### Calculated band gap and effective hole mass of crystals that contain zirconium

The table gives band gap and effective hole mass for 6 crystals that contain zirconium, calculated with PBE in VASP 6.6.1. Relaxation of the structures was done first, with PBEsol. The column of mean atomic mass needs no calculation, only the formula.

| crystal | band gap (eV) | hole mass (mₑ) | mean atomic mass (u) |
|---|---|---|---|
| ZrTiPb2O6 (P4/mmm) | 1.654 | 0.4 | 65 |
| MgZrTa2O8 (P2) | 3.911 | 2.2 | 50 |
| ZrHf2Si3N8 (P1) | 2.689 | 1.6 | 46 |
| ZrHfGe2O8 (I-4m2) | 4.321 | 2.4 | 45 |
| ZrTiO4 (I4_1/a) | 3.147 | 1.7 | 34 |
| ZrTiO4 (P2_1/m) | 3.104 | 2.0 | 34 |

At the top of the range in band gap stands ZrHfGe2O8, with 4.321 eV. At the bottom stands ZrTiPb2O6, with 1.654 eV. As a rule, though with exceptions, a crystal with a larger band gap here also has a larger effective hole mass.

ZrTiO4 (I4_1/a) and ZrTiO4 (P2_1/m) are an exception. The band gap of ZrTiO4 (I4_1/a), 3.147 eV, exceeds that of ZrTiO4 (P2_1/m), 3.104 eV, yet the effective hole mass of ZrTiO4 (I4_1/a) is smaller: 1.7 mₑ against 2.0 mₑ. Among the crystals, the 3 that contain titanium average 2.635 eV in band gap. The others average 3.640 eV.